This table gives the minimum direct gap and effective hole mass of 9 crystals that contain magnesium. The values come from SCAN calculations run in VASP. A prior relaxation with r2SCAN provided the structures for these calculations.

```
crystal     structure  minimum direct gap (eV)  hole mass (mₑ)
MgTiO3            R3c                      4.1             1.9
MgHfAl2O6         R32                      4.3             0.8
MgZn4O5         I-4m2                      1.5             0.7
MgAl2SnO6         R32                      2.2             0.7
Mg7Te5SeS          Cm                      2.7             0.7
MgZn2PbTe4      P-4m2                      1.6             0.7
MgZnCd2O4          Pm                      0.9             0.6
Mg5HgTe6           Cm                      1.9             0.4
MgPb2TeSe2     I4/mmm                      1.3             0.3
```

In most cases, the crystal with the larger minimum direct gap also has the larger effective hole mass. Some pairs break this pattern. Against the trend, the effective hole mass of Mg5HgTe6 is smaller than that of MgZn4O5, at 0.4 mₑ against 0.7 mₑ. This holds although the minimum direct gap of Mg5HgTe6 is larger, at 1.9 eV against 1.5 eV. Among these crystals, the minimum direct gap is largest for MgHfAl2O6 (4.3 eV). It is smallest for MgZnCd2O4 (0.9 eV). For the 3 crystals that contain zinc, the minimum direct gap averages 1.3 eV. For all others it averages 2.8 eV.